Computed band gaps across crystals of space group P6_3/mmc

The table lists band gaps for 10 crystals of space group P6_3/mmc, calculated with r2SCAN+D3(BJ) in GPAW 26.7.0. All structures were relaxed with PBEsol before these calculations. Unlike the other values, the mean atomic mass follows directly from the formula.

```
crystal	band gap (eV)	mean atomic mass (u)
Na3P	0.98	24.99
Na3Bi	0.32	69.49
NaLiTe2	0.24	71.28
Ge	0.25	72.63
BaO	2.57	76.66
BaGe3	0.00	88.81
Ag	0.00	107.87
Sn	0.00	118.71
CuAu2	0.00	152.50
AgAu2	0.00	167.27
```

As a rule, where the band gap is larger, the mean atomic mass is lower. Not every pair follows the rule. The band gap of BaO is larger than that of Na3Bi, 2.57 eV against 0.32 eV, yet its mean atomic mass, 76.66 u, is higher than that of Na3Bi, 69.49 u.